Volume per atom, formation energy and minimum direct gap computed for crystals of space group Pmm2

The table below lists the volume per atom, formation energy and minimum direct gap of 12 crystals of space group Pmm2, calculated with r2SCAN in VASP 6.6.1.

<table>
<tr><th>crystal</th><th>volume per atom (Å³)</th><th>formation energy (eV/atom)</th><th>minimum direct gap (eV)</th></tr>
<tr><td>In4SbAsP2</td><td>28.6</td><td>-0.310</td><td>0.16</td></tr>
<tr><td>AlGa3Sb2As2</td><td>25.8</td><td>-0.333</td><td>0.57</td></tr>
<tr><td>Al2In2Sb3As</td><td>30.4</td><td>-0.279</td><td>0.73</td></tr>
<tr><td>AlGa3SbP3</td><td>22.2</td><td>-0.447</td><td>1.07</td></tr>
<tr><td>Al4SbAs2P</td><td>23.7</td><td>-0.535</td><td>1.08</td></tr>
<tr><td>Ga4As3P</td><td>22.1</td><td>-0.470</td><td>1.23</td></tr>
<tr><td>Sc3Al2GaN6</td><td>10.1</td><td>-1.538</td><td>1.34</td></tr>
<tr><td>NbPb2SbO6</td><td>16.2</td><td>-1.802</td><td>1.44</td></tr>
<tr><td>Zn4Te2SeS</td><td>24.7</td><td>-0.694</td><td>1.44</td></tr>
<tr><td>Be3HgSe2S2</td><td>18.4</td><td>-0.795</td><td>1.87</td></tr>
<tr><td>TaAlPb2O6</td><td>12.3</td><td>-2.462</td><td>1.89</td></tr>
<tr><td>KLaZr2O6</td><td>14.2</td><td>-3.541</td><td>4.00</td></tr>
</table>

Reading down the volume per atom column, the largest value is that of Al2In2Sb3As, 30.4 Å³, and the smallest value is that of Sc3Al2GaN6, 10.1 Å³. Crystals with a larger volume per atom tend to have a higher formation energy as well. The trend does not hold for every pair. Zn4Te2SeS has the larger volume per atom (24.7 Å³ against 22.2 Å³), yet its formation energy is lower than that of AlGa3SbP3 (-0.694 eV/atom against -0.447 eV/atom).